Calculated band gaps are given for 16 crystals that contain potassium, using PBE as implemented in GPAW. Geometry relaxation had been carried out with LDA before these calculations. Mean atomic masses follow directly from the chemical formulae and were not computed.

<table>
<tr><th>crystal</th><th>structure</th><th>band gap (eV)</th><th>mean atomic mass (u)</th></tr>
<tr><td>KHF2</td><td>I4/mcm</td><td>7.65</td><td>19.53</td></tr>
<tr><td>KCl</td><td>CsCl type</td><td>5.56</td><td>37.27</td></tr>
<tr><td>KLaO2</td><td>R-3m</td><td>3.77</td><td>52.50</td></tr>
<tr><td>KNO3</td><td>Pmmn</td><td>3.09</td><td>20.22</td></tr>
<tr><td>KNO3</td><td>Pnma</td><td>2.92</td><td>20.22</td></tr>
<tr><td>KLaTi2O6</td><td>P4/mmm</td><td>1.97</td><td>36.97</td></tr>
<tr><td>RbKPb2O3</td><td>R-3m</td><td>1.46</td><td>83.85</td></tr>
<tr><td>RbKGe2O3</td><td>R-3m</td><td>1.20</td><td>45.40</td></tr>
<tr><td>K2Zn3TeN2</td><td>P6/mmm</td><td>0.96</td><td>53.74</td></tr>
<tr><td>RbKSn2O3</td><td>R-3m</td><td>0.91</td><td>58.57</td></tr>
<tr><td>KNa5S6</td><td>Amm2</td><td>0.80</td><td>28.87</td></tr>
<tr><td>K5AuAsP</td><td>P6_3mc</td><td>0.69</td><td>62.29</td></tr>
<tr><td>K2Ga3</td><td>I4/mmm</td><td>0.32</td><td>57.47</td></tr>
<tr><td>KNa3Ga6</td><td>I4mm</td><td>0.00</td><td>52.64</td></tr>
<tr><td>KNaGa3</td><td>I4/mmm</td><td>0.00</td><td>54.25</td></tr>
<tr><td>RbKRe4As4</td><td>C2/m</td><td>0.00</td><td>116.91</td></tr>
</table>

Replacing one element by its heavier group neighbour shifts band gap without a consistent direction: RbKGe2O3 1.20 eV, RbKSn2O3 0.91 eV, RbKPb2O3 1.46 eV. In general, band gap falls as mean atomic mass rises in this set. Compared with KNa3Ga6, RbKPb2O3 has a higher mean atomic mass (83.85 u versus 52.64 u) and yet a larger band gap (1.46 eV versus 0.00 eV).